For this exercise we computed the density and mean nearest-neighbour distance of 7 crystals that contain nickel with PBE, using VASP 6.6.1, and collected the results in the following table. Only the mean atomic mass stands apart here, as it is obtained from the formula and not from the calculations.

```
crystal     structure  density (g/cm³)  mean atomic mass (u)  mean nearest-neighbour distance (Å)
ZrNi        CsCl type              7.5                 74.96                                2.781
LiInCdNi        F-43m              7.4                 73.22                                2.770
CoNiRuGe6        Imm2              7.5                 72.72                                2.476
Al3FeNi3Ag       P4mm              7.0                 52.59                                2.494
Al3NiAg           R3m              5.3                 49.50                                2.650
NiPdRuSi6        I4mm              5.4                 48.30                                2.404
CoNi3Si4       Pmc2_1              6.0                 43.42                                2.283
```

The mean nearest-neighbour distance is largest for ZrNi, at 2.781 Å, and smallest for CoNi3Si4, at 2.283 Å. If you plot the mean atomic mass against the mean nearest-neighbour distance, most points follow a rising trend, so a larger mean nearest-neighbour distance usually means a higher mean atomic mass. Not every pair follows the trend. Compare Al3NiAg and CoNiRuGe6: the mean nearest-neighbour distance is 2.650 Å for Al3NiAg and 2.476 Å for CoNiRuGe6, while the mean atomic mass is 49.50 u and 72.72 u, so here the mean atomic mass is lower for the crystal whose mean nearest-neighbour distance is larger. CoNiRuGe6 and Al3FeNi3Ag have nearly equal mean nearest-neighbour distances, 2.476 Å and 2.494 Å, yet quite different mean atomic masses, 72.72 u and 52.59 u.